**Density and volume per atom for a set of crystals that contain zinc: calculated values**

Calculations with PBEsol in VASP were carried out for 12 crystals that contain zinc. The table gives the resulting density and volume per atom. The mean atomic mass requires no calculation of the crystal, as it is fixed by the chemical formula.

```
crystal,mean atomic mass (u),density (g/cm³),volume per atom (Å³)
Mg7ZnO8 (Cmmm),22.72,4.0,9.38
ZnGeN2 (Pmn2_1),41.51,6.0,11.52
Zn4CdO5 (Imm2),45.39,6.0,12.60
ZnGa2S4 (spinel),47.58,4.3,18.35
ZnRh2O4 (spinel),47.89,7.3,10.95
SrZn13 (Fm-3c),66.97,7.1,15.58
DyZnPO (R-3m),68.71,7.1,16.07
ZnHgO2 (P3m1),74.49,8.7,14.27
HfZn5Ni (P4/mmm),80.58,8.9,15.08
ZnPd (CsCl type),85.90,10.4,13.74
Zn4Te3Se (R3m),90.41,5.7,26.55
ZnSb2 (Pa-3),102.97,7.1,24.11
```

There is a general tendency for the volume per atom to be larger in crystals with a higher mean atomic mass. Not every pair follows the trend, however. ZnPd has a higher mean atomic mass than ZnGa2S4, with 85.90 u compared with 47.58 u, but its volume per atom of 13.74 Å³ is smaller than the 18.35 Å³ of ZnGa2S4. Among the crystals in the table, 5 contain oxygen. Their mean volume per atom is 12.65 Å³, while that of the rest is 17.85 Å³.